Crystals that contain lanthanum and their calculated bulk modulus, mean nearest-neighbour distance and elastic constant C44

This table reports calculated bulk modulus, mean nearest-neighbour distance and elastic constant C44 for 15 crystals that contain lanthanum. The calculations were made with PET-OMAD-S in UPET.

| crystal | bulk modulus (GPa) | mean nearest-neighbour distance (Å) | C44 (GPa) |
|---|---|---|---|
| La3Te2S (I4/mmm) | 61 | 2.9654 | 10 |
| NaLaS2 (R-3m) | 64 | 2.9021 | 18 |
| LiLaAg2 (P4/mmm) | 43 | 3.1056 | 20 |
| RbLaSe2 (R-3m) | 34 | 3.1319 | 20 |
| Ca2LaPC (P4mm) | 47 | 2.4758 | 21 |
| LaMg3 (Fm-3m) | 35 | 3.2329 | 28 |
| LaIn3 (Cu3Au type) | 58 | 3.3243 | 30 |
| LaMg4Si3 (P4/mmm) | 60 | 2.6927 | 32 |
| La2ZnPtGe2 (P-6m2) | 81 | 2.7189 | 39 |
| KLaO2 (R-3m) | 98 | 2.5550 | 46 |
| La2PN (R-3m) | 89 | 2.7524 | 47 |
| La2Al6AgAu (P4mm) | 79 | 2.6787 | 48 |
| LaZn5 (P6/mmm) | 78 | 2.6802 | 48 |
| LaRu3SiSb (P-6m2) | 162 | 2.6233 | 83 |
| LaIr2Si2 (I4/mmm) | 154 | 2.5599 | 111 |

The table shows a general trend of higher elastic constants C44 in crystals with higher bulk moduli. La3Te2S does not fit this tendency: its bulk modulus is higher than that of LaMg3 (61 GPa against 35 GPa), yet its elastic constant C44 is lower (10 GPa against 28 GPa).